The table below lists the transverse speed of sound, bulk modulus and longitudinal speed of sound of 11 crystals of space group P1. All values were calculated with PET-OMat-S in UPET.

```
crystal        transverse speed of sound (km/s)  bulk modulus (GPa)  longitudinal speed of sound (km/s)
Nb2PtIrW2Mo2                               2.57                 248                               5.102
Zr3WO8                                     3.62                 198                               6.832
ZrHf2Si3N8                                 3.44                 157                               6.351
YGa9In2N12                                 3.62                 146                               6.485
Zn5CdW2N8                                  2.76                 131                               5.301
AlGaIn2SeS5                                2.38                  74                               4.904
Al5Ga2InAs2P6                              3.50                  73                               6.149
Zn3CdHg2S6                                 2.06                  58                               4.066
Mg2AsP7                                    3.34                  53                               5.832
AlGaBiP                                    2.28                  50                               4.068
Al2TeSe2                                   2.10                  24                               3.445
```

- When we compare transverse speed of sound and longitudinal speed of sound, we find that the two tend to rise together: a higher transverse speed of sound mostly goes with a higher longitudinal speed of sound.
- The tendency does not hold for every pair. Compare Al5Ga2InAs2P6 and ZrHf2Si3N8: Al5Ga2InAs2P6 has the higher transverse speed of sound (3.50 km/s against 3.44 km/s), while its longitudinal speed of sound is lower (6.149 km/s against 6.351 km/s).
- It is useful to divide the table into two groups. For the 4 crystals that contain aluminium, the mean longitudinal speed of sound is 4.641 km/s. For the other crystals it is 5.710 km/s.
- Of the crystals in the table, Zr3WO8 has the highest longitudinal speed of sound, 6.832 km/s, and Al2TeSe2 has the lowest, 3.445 km/s.